Calculated gap between filled and empty levels and maximum shift of a host atom for point defects in crystals that contain yttrium

The gap between filled and empty levels and maximum shift of a host atom below were calculated for 15 point defects in crystals that contain yttrium with PBEsol, using the unnamed plane-wave code.

```
crystal        crystal structure                                                    defect  gap between filled and empty levels (eV)  max. shift of a host atom (Å)
Y3Sc4GaN8                   Pmmm                         Ga interstitial, cell of 33 atoms                                      0.00                          1.033
Y2SiGeO7                      Cm                       Ge-on-Si antisite, cell of 55 atoms                                      4.36                          0.350
YCu3Te3                      R-3                               Y vacancy, cell of 27 atoms                                      0.00                          0.306
Y6ScGaN8                    C2/m          Sc-on-Y antisite (site 1 of 3), cell of 32 atoms                                      0.30                          0.280
Y6AlInN8                    C2/m                         Li interstitial, cell of 33 atoms                                      0.00                          0.226
LaYO3                        R32                        La-on-Y antisite, cell of 40 atoms                                      3.81                          0.160
Y2ScGaN4                     R3m                 Y vacancy (site 2 of 2), cell of 31 atoms                                      0.00                          0.155
Y2Sc4O9                       R3          Sc-on-Y antisite (7-fold site), cell of 60 atoms                                      3.64                          0.144
Y3ScAl4In4N12               P3m1                 N vacancy (site 1 of 6), cell of 23 atoms                                      0.00                          0.112
YPtBi               half-Heusler                               Y vacancy, cell of 23 atoms                                      0.00                          0.100
YSc2Ga2N5                   R-3m                        Y-on-Sc antisite, cell of 30 atoms                                      0.91                          0.097
YAlIn2O6                      R3                        In-on-Y antisite, cell of 40 atoms                                      2.30                          0.096
La2LuYO6                      Pm  O vacancy (next to 1 La, 2 Lu and 1 Y), cell of 29 atoms                                      0.53                          0.096
YScGaN3                     P3m1        N vacancy (next to 3 Sc and 3 Y), cell of 23 atoms                                      0.00                          0.071
YNiBi               half-Heusler                        Bi-on-Y antisite, cell of 24 atoms                                      0.21                          0.046
```

No clear trend connects maximum shift of a host atom with gap between filled and empty levels in this table. The largest maximum shift of a host atom belongs to the Ga interstitial in Y3Sc4GaN8 at 1.033 Å, the smallest maximum shift of a host atom to the Bi-on-Y antisite in YNiBi at 0.046 Å.